Table of Poisson's ratio and shear modulus for crystals of space group R3m

Listed here are 7 crystals of space group R3m and their Poisson's ratio and shear modulus, each value calculated by tblite with GFN1-xTB.

<table>
<tr><th>crystal</th><th>Poisson's ratio</th><th>shear modulus (GPa)</th></tr>
<tr><td>AlGa3SbAs3</td><td>0.322</td><td>23</td></tr>
<tr><td>AlGa4As4N</td><td>0.310</td><td>28</td></tr>
<tr><td>Al4As3P</td><td>0.306</td><td>30</td></tr>
<tr><td>Si5Ge3Sn2</td><td>0.311</td><td>31</td></tr>
<tr><td>AlGa3SbP3</td><td>0.300</td><td>31</td></tr>
<tr><td>B5SbAsP3</td><td>0.192</td><td>119</td></tr>
<tr><td>Si4GeC5</td><td>0.229</td><td>130</td></tr>
</table>

On the whole, Poisson's ratio runs against shear modulus: the higher the shear modulus, the lower the Poisson's ratio, with exceptions. One exception: the shear modulus of Si5Ge3Sn2 is higher than that of Al4As3P, 31 GPa against 30 GPa, yet its Poisson's ratio, 0.311, is higher than 0.306. AlGa3SbAs3 has the highest Poisson's ratio at 0.322. B5SbAsP3 has the lowest Poisson's ratio at 0.192. Mean Poisson's ratio: 0.309 for the 4 crystals that contain aluminium, 0.244 for the others.